Films with (11-20) faces that contain iridium: surface energy and mean nearest-neighbour distance

We consider here 8 films with (11-20) faces that contain iridium, whose surface energy and mean nearest-neighbour distance were computed with PET-OMAD-S in UPET and are listed in the table that follows.

```
crystal            crystal structure   film  surface energy (J/m²)  mean nearest-neighbour distance (Å)
IrMo(11-20)                  WC type  5.5 Å                  3.133                               2.5993
Al4CuIr(11-20)                  R-3m  8.3 Å                  1.450                               2.4562
Pd2Ir2SiGe(11-20)               P3m1  6.2 Å                  1.736                               2.4282
IrRu(11-20)                  WC type  9.6 Å                  3.542                               2.5920
Al6Cu3Ir(11-20)                 P3m1  6.2 Å                  1.368                               2.4567
Al3Ir(11-20)                P6_3/mmc  6.4 Å                  1.405                               2.4842
CuIr(11-20)                     R-3m  5.3 Å                  2.732                               2.4847
PtIr(11-20)                     R-3m  5.5 Å                  2.669                               2.5608
```

There is a general tendency for the surface energy to be higher in those crystals whose mean nearest-neighbour distance is larger. Compare Al6Cu3Ir(11-20) with Pd2Ir2SiGe(11-20): the mean nearest-neighbour distance is larger for Al6Cu3Ir(11-20) (2.4567 Å, against 2.4282 Å), whereas the surface energy is lower (1.368 J/m², against 1.736 J/m²).

Although the mean nearest-neighbour distance of Al3Ir(11-20), 2.4842 Å, is close to that of CuIr(11-20), 2.4847 Å, their surface energies differ markedly, at 1.405 J/m² and 2.732 J/m². The 3 crystals that contain aluminium have a mean surface energy of 1.408 J/m², the remainder one of 2.762 J/m².